**Crystals of space group R-3m: net spin moment per atom and volume per atom**

I calculated the net spin moment per atom and volume per atom of 11 crystals of space group R-3m with rev-vdW-DF2. The program used was VASP 6.6.1. The results are collected in the table.

| crystal | net moment per atom (μB) | volume per atom (Å³) |
|---|---|---|
| CoSb2Te4 | 0.11 | 27.48 |
| CuCl2 | 0.33 | 19.66 |
| CoBi2Se4 | 0.14 | 24.24 |
| MnBr2 | 1.67 | 26.51 |
| O | 1.00 | 17.89 |
| VSeS | 0.08 | 18.33 |
| CoCl2 | 1.00 | 19.94 |
| CoBi2Te4 | 0.14 | 29.02 |
| Na2Co3F8 | 0.69 | 13.06 |
| Co3Ag2F8 | 0.69 | 14.15 |
| MnBi2P2I2 | 0.71 | 27.67 |

Of all crystals in the table, MnBr2 has the largest net spin moment per atom, at 1.67 μB. VSeS has the smallest net spin moment per atom, at 0.08 μB. There is no obvious pattern linking the volume per atom to the net spin moment per atom in these data. In volume per atom, CuCl2 and CoCl2 are very close, at 19.66 Å³ and 19.94 Å³. In net spin moment per atom, they are far apart, at 0.33 μB and 1.00 μB.